# Computed degrees of spin polarisation near the Fermi level of crystals that contain manganese

Below are degrees of spin polarisation near the Fermi level of 11 crystals that contain manganese, calculated with PBE using the unnamed plane-wave code. Unlike the other columns, the mean atomic mass needs no calculation beyond the formula.

<table>
<tr><th>crystal</th><th>mean atomic mass (u)</th><th>degree of spin polarisation (%)</th></tr>
<tr><td>Mn3Ru3AsP2 (P-62m)</td><td>67.2</td><td>6.9</td></tr>
<tr><td>Mn6AlAuC2 (P4/mmm)</td><td>57.8</td><td>8.4</td></tr>
<tr><td>Mn3FeTe4 (C2/m)</td><td>91.4</td><td>76.9</td></tr>
<tr><td>MnW (R-3m)</td><td>119.4</td><td>13.9</td></tr>
<tr><td>Mn2Fe2Ni (Fmm2)</td><td>56.1</td><td>16.7</td></tr>
<tr><td>Mn6GaAuC2 (P4/mmm)</td><td>62.0</td><td>55.1</td></tr>
<tr><td>Mn2NiSn (Ama2)</td><td>71.8</td><td>10.9</td></tr>
<tr><td>Mn3CoTe4 (C2/m)</td><td>91.8</td><td>29.1</td></tr>
<tr><td>Mn3NiTe4 (C2/m)</td><td>91.7</td><td>42.7</td></tr>
<tr><td>Mn3Pd3AsP2 (P-62m)</td><td>69.0</td><td>4.3</td></tr>
<tr><td>TiMn2MoO6 (R3)</td><td>35.0</td><td>100.0</td></tr>
</table>

Degree of spin polarisation near the Fermi level ranges from 4.3 % for Mn3Pd3AsP2 up to 100.0 % for TiMn2MoO6. Sorting the table by mean atomic mass leaves the degree of spin polarisation near the Fermi level without any clear pattern. Mn3FeTe4 and Mn3CoTe4 have nearly the same mean atomic mass, 91.4 u and 91.8 u, but clearly different degrees of spin polarisation near the Fermi level, 76.9 % and 29.1 %.

Some of these crystals exist only on paper, and calculations like these cannot show which ones can be made.